The table lists the calculated mean nearest-neighbour distance and minimum direct gap of 14 crystals with the rock-salt structure, obtained at the r2SCAN+SOC level with VASP. Unlike the other columns, the mean atomic mass required no calculation beyond the formula.

| crystal | mean nearest-neighbour distance (Å) | mean atomic mass (u) | minimum direct gap (eV) |
|---|---|---|---|
| PbSe | 3.08 | 143.09 | 0.2 |
| PbS | 2.98 | 119.63 | 0.3 |
| SnSe | 3.00 | 98.84 | 0.2 |
| AgBr | 2.89 | 93.89 | 3.0 |
| SnS | 2.90 | 75.38 | 0.2 |
| LiI | 3.01 | 66.92 | 4.8 |
| YN | 2.45 | 51.46 | 1.0 |
| NaBr | 2.97 | 51.45 | 4.9 |
| LiBr | 2.74 | 43.42 | 5.7 |
| GaN | 2.11 | 41.87 | 3.3 |
| ScN | 2.25 | 29.48 | 1.3 |
| LiCl | 2.55 | 21.20 | 7.3 |
| AlN | 2.02 | 20.49 | 6.6 |
| LiF | 1.99 | 12.97 | 10.3 |

The mean atomic mass and the mean nearest-neighbour distance tended to go up together in this table. A counterexample came from PbS and LiI: with 119.63 u the mean atomic mass of PbS was higher than the 66.92 u of LiI, but its mean nearest-neighbour distance of 2.98 Å was smaller than 3.01 Å.